This page collects calculated mean nearest-neighbour distance, formation energy, density of states near the Fermi level and density for 7 crystals that contain tungsten. The calculations used r2SCAN+SOC in the unnamed code.

```
crystal           mean nearest-neighbour distance (Å)  formation energy (eV/atom)  DOS within 0.2 eV of the Fermi level (states/eV per atom)  density (g/cm³)
Ti3WC4 (I4/mmm)                                  2.16                      −0.846                                                      0.283            7.716
W3Si4 (I4/mmm)                                   2.57                      −0.250                                                      0.169           11.463
ZrNbW2N2 (Amm2)                                  2.07                      −0.597                                                      0.553           11.860
NbWC (P4/nmm)                                    2.10                      −0.419                                                      0.483           12.201
TiW2N3 (I4/mmm)                                  2.10                      −0.564                                                      0.454           12.380
AgRu2W (Heusler)                                 2.68                       0.361                                                      0.915           13.775
Ta3WMo2 (P4/mmm)                                 2.78                      −0.169                                                      0.698           15.242
```

In this table, density and density of states near the Fermi level tend to rise together. The tendency does not hold for TiW2N3 compared with ZrNbW2N2. TiW2N3 has the higher density, 12.380 g/cm³ against 11.860 g/cm³. Its density of states near the Fermi level of 0.454 states/eV per atom is still lower than the 0.553 states/eV per atom of ZrNbW2N2.